Crystals that contain aluminium: calculated volume per atom, minimum direct gap and effective electron mass

The table below lists the volume per atom, minimum direct gap and effective electron mass of 8 crystals that contain aluminium. All values were calculated with PBEsol in VASP 6.6.1.

| crystal | structure | volume per atom (Å³) | minimum direct gap (eV) | electron mass (mₑ) |
|---|---|---|---|---|
| Al3InSe6 | Cm | 23.3 | 0.98 | 0.138 |
| Al2AgAuS4 | P222_1 | 20.5 | 1.21 | 0.182 |
| Al3GaS6 | R-3 | 17.9 | 1.35 | 0.229 |
| Sc2AlIn3N6 | P2/m | 11.5 | 1.20 | 0.148 |
| ScAl2Ga3N6 | P31m | 11.5 | 2.73 | 0.238 |
| Ga3AlN4 | Pmm2 | 11.1 | 2.23 | 0.202 |
| La2YAl3O9 | Cmmm | 10.5 | 3.42 | 0.501 |
| ScAl2InN4 | Imma | 10.2 | 1.85 | 0.309 |

There is a general tendency for the effective electron mass to be larger where the minimum direct gap is larger. The tendency does not hold for every pair. Compare ScAl2Ga3N6 and ScAl2InN4: ScAl2Ga3N6 has the larger minimum direct gap (2.73 eV against 1.85 eV), while its effective electron mass is smaller (0.238 mₑ against 0.309 mₑ).